**Computed mean nearest-neighbour distance and density of states at the Fermi level for crystals that contain nickel**

Using GPAW with PBEsol, the mean nearest-neighbour distance and density of states at the Fermi level were computed for 9 crystals that contain nickel. The table below summarises the results.

| crystal | mean nearest-neighbour distance (Å) | DOS at the Fermi level (states/eV per atom) |
|---|---|---|
| NiRu (CsCl type) | 2.4938 | 1.12 |
| HfCoNiSi2 (I-4m2) | 2.3624 | 0.69 |
| ScNi (CsCl type) | 2.7031 | 0.66 |
| NiSi (Pnma) | 2.2671 | 0.24 |
| CoNi2Si6 (Immm) | 2.3080 | 0.15 |
| NiSi (Pmmn) | 2.3408 | 0.27 |
| FeNi3 (Cu3Au type) | 2.4712 | 0.77 |
| BaNi2As2 (I4/mmm) | 2.5458 | 0.75 |
| CoNiSi2Ge2 (R-3m) | 2.3448 | 0.21 |

A larger mean nearest-neighbour distance was usually found in the crystals whose density of states at the Fermi level was higher. Compared with ScNi, FeNi3 had a higher density of states at the Fermi level, 0.77 states/eV per atom against 0.66 states/eV per atom, and yet a smaller mean nearest-neighbour distance, 2.4712 Å against 2.7031 Å, contrary to the tendency.